## Crystals that contain lithium and their calculated longitudinal speed of sound and shear modulus

Table 1 gives calculated values of longitudinal speed of sound and shear modulus for 9 crystals that contain lithium. The calculations used MACE-MPA-0 and were run in MACE 0.3.16.

```
crystal       structure  longitudinal speed of sound (km/s)  shear modulus (GPa)
Li2CoSnS4         I-42m                                4.36                 16.5
Li8IrO6          P6_3cm                                5.27                 29.9
LiLa2ZnTl2        P-6m2                                2.92                 23.4
Li2TaNbO6          P4/m                                6.97                 92.7
Li2ZnSi2O6           P2                                7.32                 38.8
Li4C2SO5             C2                                5.72                 21.1
Na3Li5Se4         P-43m                                4.24                 14.5
Li2ZnSiSe2S2         C2                                4.50                 19.3
Li2ZrWO6             R3                                6.07                 73.0
```

At 7.32 km/s, the longitudinal speed of sound of Li2ZnSi2O6 is the highest in the set. At 2.92 km/s, that of LiLa2ZnTl2 is the lowest. Crystals with a higher longitudinal speed of sound tend to have a higher shear modulus. The trend does not hold for Li2CoSnS4 relative to LiLa2ZnTl2. The longitudinal speed of sound is higher for Li2CoSnS4 (4.36 km/s) than for LiLa2ZnTl2 (2.92 km/s). The shear modulus of Li2CoSnS4 (16.5 GPa) is nonetheless lower than that of LiLa2ZnTl2 (23.4 GPa). The mean longitudinal speed of sound is 6.27 km/s over the 5 crystals that contain oxygen. Over all other crystals it is 4.00 km/s.